## Surface energy, mean nearest-neighbour distance and work function of films with (0001) faces that contain silver

The surface energy, mean nearest-neighbour distance and work function shown here for 6 films with (0001) faces that contain silver are calculated values. VASP was used, with PBE as the method.

| crystal | crystal structure | film | surface energy (J/m²) | mean nearest-neighbour distance (Å) | work function (eV) |
|---|---|---|---|---|---|
| Ag(0001) | hcp | 4.8 Å | 0.73 | 2.94 | 4.4 |
| Ag3Au(0001) | P6_3/mmc | 4.8 Å | 0.70 | 2.93 | 4.6 |
| Ag3As(0001) | P6_3/mmc | 7.2 Å | 0.59 | 2.92 | 4.6 |
| Ag2Au(0001) | CdI2 type | 21.7 Å | 0.81 | 2.92 | 4.5 |
| LiAg2(0001) | P-3m1 | 20.4 Å | 0.55 | 2.76 | 4.0 |
| Li2AgP(0001) | P6_3/mmc | 15.3 Å | 0.45 | 2.52 | 2.1 |

The largest mean nearest-neighbour distance in the table is found for Ag(0001) (2.94 Å), the smallest for Li2AgP(0001) (2.52 Å). When the crystals are compared by surface energy, those with the higher values are mostly found to have a larger mean nearest-neighbour distance too. Ag2Au(0001) and Ag3Au(0001) go against this. Although the surface energy of Ag2Au(0001) (0.81 J/m²) is higher than that of Ag3Au(0001) (0.70 J/m²), a smaller mean nearest-neighbour distance is obtained for Ag2Au(0001): 2.92 Å against 2.93 Å.